Calculations with PBEsol in the unnamed code gave the surface energy, net spin moment per atom and work function shown here. The set covers 8 films with (100) faces.

| crystal | crystal structure | film | surface energy (J/m²) | net moment per atom (μB) | work function (eV) |
|---|---|---|---|---|---|
| Ba2CoAg2Se2O2(100) | I4/mmm | 4.0 Å | 0.745 | 0.31 | 2.75 |
| LaMnAs(100) | P4/nmm | 4.0 Å | 1.182 | 0.31 | 2.85 |
| Ti3Cr2N5(100) | C2/m | 17.0 Å | 2.695 | 0.32 | 3.66 |
| ThCo2Si2(100) | I4/mmm | 4.0 Å | 2.050 | 0.00 | 4.19 |
| MnFe5(100) | C2/m | 3.4 Å | 3.146 | 2.46 | 4.46 |
| Ni2Ag3(100) | C2/m | 3.8 Å | 1.510 | 0.19 | 4.55 |
| FeCoB2(100) | I-4m2 | 4.4 Å | 3.594 | 0.44 | 5.04 |
| NiAsO4(100) | I4_1md | 9.3 Å | 0.652 | 0.13 | 7.06 |

In most cases, where the surface energy is higher, the net spin moment per atom is larger. The trend fails for ThCo2Si2(100) against Ba2CoAg2Se2O2(100). Surface energy: 2.050 J/m² and 0.745 J/m². Net spin moment per atom: 0.00 μB and 0.31 μB. The net spin moment per atom of ThCo2Si2(100) is smaller despite the higher surface energy. The net spin moment per atom is largest for MnFe5(100) and smallest for ThCo2Si2(100). The two values are 2.46 μB and 0.00 μB.